For 11 crystals that contain titanium, elastic constant C13 and shear modulus were calculated with SevenNet-0, using SevenNet. The table gives the results. No calculation went into the mean atomic mass. It is taken from the formula.

| crystal | structure | C13 (GPa) | shear modulus (GPa) | mean atomic mass (u) |
|---|---|---|---|---|
| K2TiF6 | P-3m1 | 14.75 | 9 | 26.67 |
| La2TiBiO6 | R3 | 45.36 | 24 | 63.07 |
| MgTiB2O6 | R-3 | 63.67 | 70 | 18.98 |
| Ti2Cu3Ag | P3m1 | 80.13 | 10 | 65.71 |
| ZrTiPb2O6 | P4/mmm | 104.34 | 75 | 64.95 |
| Hf2TiC3 | I4/mmm | 119.76 | 151 | 73.48 |
| ZrTi2NbN4 | P4/mmm | 127.78 | 115 | 41.99 |
| TiB2 | P6/mmm | 151.22 | 138 | 23.16 |
| Ti2TaSiC2 | P-6m2 | 159.44 | 91 | 54.80 |
| TiNb3CN3 | R3m | 238.31 | 87 | 47.58 |
| Ti2MoN3 | P-3m1 | 249.55 | 91 | 38.95 |

Of all entries, Ti2MoN3 shows the highest elastic constant C13 (249.55 GPa) and K2TiF6 the lowest (14.75 GPa). Crystals with a higher elastic constant C13 mostly have a higher shear modulus as well. TiNb3CN3 and Hf2TiC3 go against this. TiNb3CN3 has the higher elastic constant C13 (238.31 GPa against 119.76 GPa), yet its shear modulus is lower: 87 GPa against 151 GPa. Split the table into the 3 crystals that contain nitrogen and the rest. The mean elastic constant C13 is 205.21 GPa in the first group and 92.33 GPa in the second.